### Band gap, effective hole mass and effective electron mass computed for crystals of space group R32

Table 1 gives calculated values of band gap, effective hole mass and effective electron mass for 6 crystals of space group R32. The calculations used PBE and were run in VASP. All calculations start from structures that had been relaxed with PBEsol. The mean atomic mass is included for reference. It is obtained from the formula rather than computed.

| crystal | band gap (eV) | mean atomic mass (u) | hole mass (mₑ) | electron mass (mₑ) |
|---|---|---|---|---|
| RbLiTa2O6 | 2.40 | 55 | 1.9 | 0.47 |
| KLiTa2O6 | 2.61 | 50 | 2.2 | 0.49 |
| ScInO3 | 2.96 | 42 | 1.4 | 0.36 |
| BaZrAl2O6 | 3.11 | 38 | 1.1 | 1.05 |
| ZnCdC2O6 | 3.27 | 30 | 2.1 | 0.71 |
| Al3InO6 | 3.76 | 29 | 1.8 | 0.35 |

The table shows no clear relation between the effective electron mass and the band gap. At 1.05 mₑ, the effective electron mass of BaZrAl2O6 is the largest in the set. At 0.35 mₑ, that of Al3InO6 is the smallest.

Compared with measured values, band gaps from PBE are usually too small.